In this round I calculated net spin moments per atom for 6 crystals of space group P6_3/mmc using VASP 6.6.1 with PW91, and I list the values here. The starting point was a set of structures relaxed earlier with PBE. Unlike the other columns, the mean atomic mass needs no calculation beyond the formula.

| crystal | net moment per atom (μB) | mean atomic mass (u) |
|---|---|---|
| VPbSe3 | 0.10 | 99.01 |
| BaVSe3 | 0.17 | 85.04 |
| VPbS3 | 0.09 | 70.86 |
| BaVS3 | 0.15 | 56.89 |
| YMnO3 | 0.80 | 38.37 |
| YTiO3 | 0.09 | 36.95 |

The values of net spin moment per atom do not follow the mean atomic mass in any obvious way.